# Table of formation energy, density and mean nearest-neighbour distance for crystals that contain selenium

The formation energy, density and mean nearest-neighbour distance shown here for 15 crystals that contain selenium come from rev-vdW-DF2 calculations run in Quantum ESPRESSO 7.5. The mean atomic mass column comes straight from the chemical formula, not from the calculations.

| crystal | structure | formation energy (eV/atom) | density (g/cm³) | mean atomic mass (u) | mean nearest-neighbour distance (Å) |
|---|---|---|---|---|---|
| Pd4SnTe5Se5 | P3m1 | −0.2326 | 7.494 | 105.15 | 2.702 |
| BiSbTe2Se | C2/m | −0.2399 | 6.935 | 132.98 | 3.022 |
| Ge2SeS3 | P3m1 | −0.2535 | 4.302 | 53.40 | 2.461 |
| GeBiSb3Se7 | P3m1 | −0.2842 | 6.214 | 99.97 | 2.845 |
| GeSnSe2 | P2_1/m | −0.3515 | 5.689 | 87.32 | 2.652 |
| PtSe2 | CdI2 type | −0.3749 | 9.476 | 117.67 | 2.536 |
| Sn3Te2Se | P-3m1 | −0.3763 | 6.226 | 115.05 | 3.108 |
| Re2Mo2Se7S | P3m1 | −0.4247 | 8.024 | 95.76 | 2.512 |
| MoSe2 | CdI2 type | −0.4541 | 6.888 | 84.63 | 2.556 |
| TaW3Te2Se6 | P-6m2 | −0.4662 | 9.137 | 121.79 | 2.595 |
| Pb2SeS | R-3m | −0.6183 | 7.825 | 131.36 | 3.013 |
| ScGe2SbSe5 | P3m1 | −0.6597 | 5.426 | 78.54 | 2.735 |
| Mo4Te2SeS5 | P3m1 | −0.7364 | 6.090 | 73.19 | 2.484 |
| ReMo3Se3S5 | P3m1 | −0.7552 | 6.449 | 72.61 | 2.449 |
| TiMo3Se8 | P-6m2 | −0.7796 | 6.441 | 80.62 | 2.538 |

The mean nearest-neighbour distance ranges from 2.449 Å for ReMo3Se3S5 up to 3.108 Å for Sn3Te2Se. In most cases, the crystals with a higher mean atomic mass also show a larger mean nearest-neighbour distance. PtSe2 and ScGe2SbSe5 go against the trend. With 117.67 u against 78.54 u, PtSe2 has the higher mean atomic mass, yet its mean nearest-neighbour distance of 2.536 Å is smaller than the 2.735 Å of ScGe2SbSe5. The same happens with TaW3Te2Se6 and GeBiSb3Se7: TaW3Te2Se6 has the higher mean atomic mass, 121.79 u versus 99.97 u, while its mean nearest-neighbour distance is smaller, 2.595 Å versus 2.845 Å. Some of these crystals exist only on paper, and calculations of this kind can't say whether all of them can be made.